### Calculated distance to the site's neighbours, change in volume per atom and substitution energy of point defects in crystals that contain tin

The following table collects calculated values of the distance to the site's neighbours, change in volume per atom and substitution energy for 15 point defects in crystals that contain tin. Each value was obtained with MACE-MPA-0, as implemented in MACE.

```
crystal,crystal structure,defect,mean distance to neighbours (Å),change in volume (%),substitution energy (eV)
ZrNiSn,I-4m2,"Al-doped, −1% biaxial strain in the (001) plane, cell of 24 atoms",2.595,-0.5,0.743
CdSnAs2,I-42d,"Sb-doped, cell of 32 atoms",2.687,0.5,0.577
SiGeSn2O8,Cmm2,"Al-doped, cell of 24 atoms",1.945,-4.1,-2.498
Ba5Sn3,I4/mcm,"In-doped, cell of 32 atoms",3.908,1.2,0.867
Cu2ZnSnSe4,I-42m,"In-doped, cell of 40 atoms",2.649,2.4,0.083
Si3GeSn2C4,P3m1,"B-doped, cell of 40 atoms",2.117,0.1,-0.470
Si11Sn,P3m1,"Sb-doped, cell of 48 atoms",2.591,1.1,0.495
CuSn,NiAs type,"Fe-doped, cell of 32 atoms",2.637,-0.5,0.443
Si3Sn,P-4m2,"Sb-doped, cell of 32 atoms",2.630,-0.2,0.211
NaSn2,C2/m,"Ge-doped, cell of 24 atoms",2.810,-1.7,0.260
CdSnO3,R32,"Al-doped, cell of 30 atoms",2.033,-3.2,-3.363
Ba3SnO,Pm-3m,"S-doped, cell of 40 atoms",2.960,3.6,2.550
AuSnBi,P3m1,"Al-doped, cell of 27 atoms",2.627,-1.4,0.192
Sn4TeS7,R3m,"In-doped, cell of 24 atoms",2.664,-0.1,-0.130
Ti2SnC,P6_3/mmc,"Pb-doped, cell of 32 atoms",3.087,0.5,0.631
```

The distance to the site's neighbours ranges from 1.945 Å for Al-doped SiGeSn2O8 to 3.908 Å for In-doped Ba5Sn3. A larger distance to the site's neighbours usually goes together with a higher substitution energy in this table. The tendency does not hold for In-doped Sn4TeS7 and Sb-doped Si11Sn. Of the two, In-doped Sn4TeS7 has the larger distance to the site's neighbours, at 2.664 Å compared with 2.591 Å. Its substitution energy, however, is lower: -0.130 eV compared with 0.495 eV. A mean distance to the site's neighbours of 2.321 Å is found for the 4 crystals that contain silicon. The rest of the table gives a mean of 2.787 Å.

The defect energies are for neutral defects. They refer to atoms exchanged with the pure elements.